## Point defects in crystals that contain boron compared by maximum gap near the Fermi level and distance to the site's neighbours

The table lists maximum gap near the Fermi level and distance to the site's neighbours for 10 point defects in crystals that contain boron. All values were calculated with r2SCAN in VASP 6.6.1.

| crystal | crystal structure | defect | max. gap near the Fermi level (eV) | mean distance to neighbours (Å) |
|---|---|---|---|---|
| InBO3 | R-3c | 16.7% N | 1.58 | 1.455 |
| Al3B5N8 | Cm | Zn-doped, cell of 32 atoms | 3.44 | 1.896 |
| AlBP2 | P3m1 | Ge-doped, cell of 36 atoms | 0.24 | 2.452 |
| AlBAs2 | Cm | Hg-doped, cell of 32 atoms | 0.45 | 2.587 |
| B5As2P3 | Imm2 | S-doped, cell of 30 atoms | 1.13 | 2.024 |
| B2PN | P-4m2 | 6.25% Si | 0.24 | 1.963 |
| B5Sb2AsP2 | R3m | Bi-doped, cell of 30 atoms | 0.46 | 2.272 |
| B4SbAs3 | Cm | 16.7% Si | 0.82 | 2.041 |
| Ba2MgB2O6 | R-3m | 25% Si | 1.63 | 1.609 |
| AlBN2 | R3m | Ge-doped, cell of 28 atoms | 3.58 | 1.834 |

The maximum gap near the Fermi level and the distance to the site's neighbours tend to move in opposite directions. Crystals with a larger maximum gap near the Fermi level mostly have a smaller distance to the site's neighbours. Compare Bi-doped B5Sb2AsP2 with B2PN with 6.25% Si. The maximum gap near the Fermi level of Bi-doped B5Sb2AsP2 is larger, at 0.46 eV against 0.24 eV. The distance to the site's neighbours of Bi-doped B5Sb2AsP2 is larger, at 2.272 Å against 1.963 Å. This breaks the trend. Zn-doped Al3B5N8 and InBO3 with 16.7% N form another exception. Zn-doped Al3B5N8 has the larger maximum gap near the Fermi level, at 3.44 eV against 1.58 eV. Yet its distance to the site's neighbours is larger, at 1.896 Å against 1.455 Å. At the top of the distance to the site's neighbours range is Hg-doped AlBAs2, with 2.587 Å. At the bottom is InBO3 with 16.7% N, with 1.455 Å. A mean distance to the site's neighbours of 2.231 Å holds for the 4 crystals that contain arsenic. The remaining ones average 1.868 Å.